Calculations with PBE in Elk provide the minimum direct gaps of the 8 crystals of space group P3m1 compiled below. The crystal structures had been relaxed beforehand with LDA. Unlike the other quantities, the mean atomic mass is obtained from the formula rather than from the calculations.

```json
[
  {"crystal": "GaAlP2", "mean atomic mass (u)": 40, "minimum direct gap (eV)": 1.724},
  {"crystal": "In3AsP2", "mean atomic mass (u)": 80, "minimum direct gap (eV)": 0.383},
  {"crystal": "Zn4SeS3", "mean atomic mass (u)": 55, "minimum direct gap (eV)": 1.832},
  {"crystal": "Al6As5P", "mean atomic mass (u)": 47, "minimum direct gap (eV)": 2.108},
  {"crystal": "Al6SbAs5", "mean atomic mass (u)": 55, "minimum direct gap (eV)": 0.888},
  {"crystal": "Al3As2P", "mean atomic mass (u)": 44, "minimum direct gap (eV)": 2.118},
  {"crystal": "AlGaSbAs", "mean atomic mass (u)": 73, "minimum direct gap (eV)": 0.377},
  {"crystal": "ZnCdSeS", "mean atomic mass (u)": 72, "minimum direct gap (eV)": 0.803}
]
```

Across the table, mean atomic mass and minimum direct gap tend to run in opposite directions: crystals with a higher mean atomic mass mostly have a smaller minimum direct gap. Al6As5P and GaAlP2 run counter to this trend. The mean atomic mass is 47 u for Al6As5P and 40 u for GaAlP2, whereas the minimum direct gap is 2.108 eV and 1.724 eV, so that the minimum direct gap of Al6As5P is larger despite its higher mean atomic mass. The minimum direct gap ranges from 0.377 eV for AlGaSbAs to 2.118 eV for Al3As2P.